For 15 crystals of space group R-3m that contain nitrogen, I calculated the elastic constant C11 and elastic constant C44 with MACE-MPA-0+D3(BJ) as implemented in MACE. The results are collected in the following table.

| crystal | C11 (GPa) | C44 (GPa) |
|---|---|---|
| YAl2CNO | 313.95 | 114.3 |
| YScAl2N4 | 412.96 | 134.6 |
| Si5PbN8 | 535.74 | 151.5 |
| Li7Cu2N3 | 139.35 | 20.2 |
| NaN3 | 46.75 | 15.1 |
| YSc4N5 | 395.76 | 160.9 |
| Al2AsCNO | 266.32 | 71.3 |
| SiC5N8 | 662.07 | 118.5 |
| MgGeN2 | 417.50 | 110.2 |
| Li7Ag2N3 | 133.47 | 21.0 |
| Sc4GaN5 | 433.65 | 131.2 |
| Li7Au2N3 | 141.69 | 27.1 |
| LuAl2CNO | 380.92 | 121.7 |
| Hf5SiN8 | 366.75 | 78.5 |
| SiGe5N8 | 472.95 | 155.0 |

Crystals with a higher elastic constant C44 tend to have a higher elastic constant C11 as well, although the trend is not without exceptions. For YSc4N5 and SiC5N8, the trend is reversed: YSc4N5 has the higher elastic constant C44 of the two (160.9 GPa and 118.5 GPa), but the elastic constant C11 of YSc4N5 (395.76 GPa) is lower than that of SiC5N8 (662.07 GPa). The elastic constant C44 rises steadily as one element is replaced by the next heavier member of its group (Li7Cu2N3 20.2 GPa, Li7Ag2N3 21.0 GPa, Li7Au2N3 27.1 GPa). Of the crystals in the table, 3 contain lithium. Their mean elastic constant C44 is 22.8 GPa, while that of the others is 113.6 GPa.